Table of mean nearest-neighbour distance, minimum direct gap and formation energy for crystals of space group Pmm2

This entry collects mean nearest-neighbour distance, minimum direct gap and formation energy of 9 crystals of space group Pmm2, each obtained with LAK in VASP 6.6.1.

| crystal | mean nearest-neighbour distance (Å) | minimum direct gap (eV) | formation energy (eV/atom) |
|---|---|---|---|
| KScTi2O6 | 1.970 | 3.68 | -3.30 |
| Sr2TiSnO6 | 2.130 | 3.13 | -3.02 |
| SrHf2PbO6 | 2.161 | 4.03 | -3.35 |
| KYSO | 2.430 | 1.97 | -2.35 |
| Si4Ge3Sn | 2.456 | 0.56 | 0.08 |
| MgZn3Se4 | 2.503 | 2.44 | -1.03 |
| MgCdSeS | 2.530 | 2.36 | -1.22 |
| MgHgTeSe | 2.706 | 0.80 | -0.60 |
| CdPbSeS | 2.711 | 1.78 | -0.68 |

Crystals with a higher formation energy mostly have a larger mean nearest-neighbour distance as well, though not without exception. The tendency does not hold for Si4Ge3Sn and MgCdSeS. With a higher formation energy (0.08 eV/atom against -1.22 eV/atom), Si4Ge3Sn still has a smaller mean nearest-neighbour distance (2.456 Å against 2.530 Å). Among these crystals, the largest mean nearest-neighbour distance belongs to CdPbSeS and the smallest mean nearest-neighbour distance to KScTi2O6.